## Computed elastic constant C12 and effective hole mass for crystals with the Heusler structure

Calculations with r2SCAN, performed in GPAW, provide the elastic constant C12 and effective hole mass of the 6 crystals with the Heusler structure shown below.

```
crystal  C12 (GPa)  hole mass (mₑ)
CsNa2Sb       8.38           0.292
NaLi2As      22.00           0.321
CsNa2P       10.91           0.374
NaLi2P       23.46           0.396
CsNa2Bi       7.51           0.177
CsNa2As       9.72           0.304
```

Values of the elastic constant C12 extend from 23.46 GPa in the case of NaLi2P to 7.51 GPa in the case of CsNa2Bi. Across the table, the effective hole mass is usually larger where the elastic constant C12 is higher. The tendency does not hold for NaLi2As and CsNa2P: NaLi2As has the higher elastic constant C12 of the two, 22.00 GPa against 10.91 GPa, but its effective hole mass, 0.321 mₑ, is smaller than that of CsNa2P, 0.374 mₑ. Along CsNa2P 10.91 GPa, CsNa2As 9.72 GPa, CsNa2Sb 8.38 GPa, CsNa2Bi 7.51 GPa, where a single element is exchanged for the one below it in the periodic table, every step brings a decrease in elastic constant C12.